### Comparing formation energy, density and band gap among crystals that contain selenium

For 13 crystals that contain selenium, the formation energy, density and band gap were computed with r2SCAN. The program used was VASP. The table summarises the results.

```
crystal              formation energy (eV/atom)  density (g/cm³)  band gap (eV)
LaAuSe2 (Pnnm)                          −1.4797             7.14           1.89
Sc4TeSeO4 (Cmmm)                        −3.1002             4.79           0.98
Cd2TeSe (C2)                            −0.6462             5.60           0.96
Na4Se5S (Cm)                            −0.7759             3.54           0.92
ZnCd4Te4Se (R3m)                        −0.5829             5.63           0.87
Cd5HgSe6 (P31m)                         −0.6642             5.89           0.77
GaIn2Te2Se (Immm)                       −0.3738             6.47           0.00
Ge2SeS (P4/mmm)                         −0.1278             5.08           0.00
TiSe (NiAs type)                        −1.2212             6.13           0.00
In4Cu2AsPSe4 (C222)                     −0.4954             5.48           0.00
BeCu2SnSe4 (Ama2)                       −0.4101             5.45           0.00
SnSeS (P4/mbm)                          −0.1896             5.25           0.00
Ni2SeS (R3m)                            −0.3973             6.47           0.00
```

There is a general tendency for the band gap to be smaller where the formation energy is higher. The tendency does not hold for every pair. Compare ZnCd4Te4Se and TiSe: ZnCd4Te4Se has the higher formation energy (−0.5829 eV/atom against −1.2212 eV/atom), while its band gap is larger (0.87 eV against 0.00 eV).

It should be kept in mind that such calculations cannot show whether every one of these crystals can be made, and some of them exist only on paper.